**Results for minimum direct gap and mean nearest-neighbour distance of crystals of space group P-6m2**

The following table gives the calculated minimum direct gap and mean nearest-neighbour distance of 13 crystals of space group P-6m2. The calculations were carried out with rev-vdW-DF2 in VASP 6.6.1. No calculation enters the mean atomic mass, which is fixed by the formula of each crystal.

| crystal | minimum direct gap (eV) | mean nearest-neighbour distance (Å) | mean atomic mass (u) |
|---|---|---|---|
| AlB3N4 | 2.4 | 1.56 | 14.4 |
| W3MoS8 | 1.5 | 2.41 | 75.3 |
| Li4NCl | 1.0 | 2.11 | 12.9 |
| GaBP2 | 1.0 | 2.09 | 35.6 |
| La2BeSb2Te | 0.8 | 2.76 | 109.7 |
| MgGa2SiO6 | 0.7 | 1.83 | 28.8 |
| GaB3P2N2 | 0.7 | 1.78 | 24.0 |
| CrMoSe4 | 0.6 | 2.48 | 77.3 |
| MgSnSeS | 0.5 | 2.56 | 63.5 |
| Ga2AsCl | 0.4 | 2.55 | 62.5 |
| B4PN3 | 0.2 | 1.58 | 14.5 |
| B3PN2 | 0.2 | 1.64 | 15.2 |
| InSe | 0.1 | 2.67 | 96.9 |

At one end of the range lies AlB3N4, with a minimum direct gap of 2.4 eV, and at the other end lies InSe, with a minimum direct gap of 0.1 eV. The values of the mean atomic mass are scattered without apparent order when they are set against the minimum direct gap.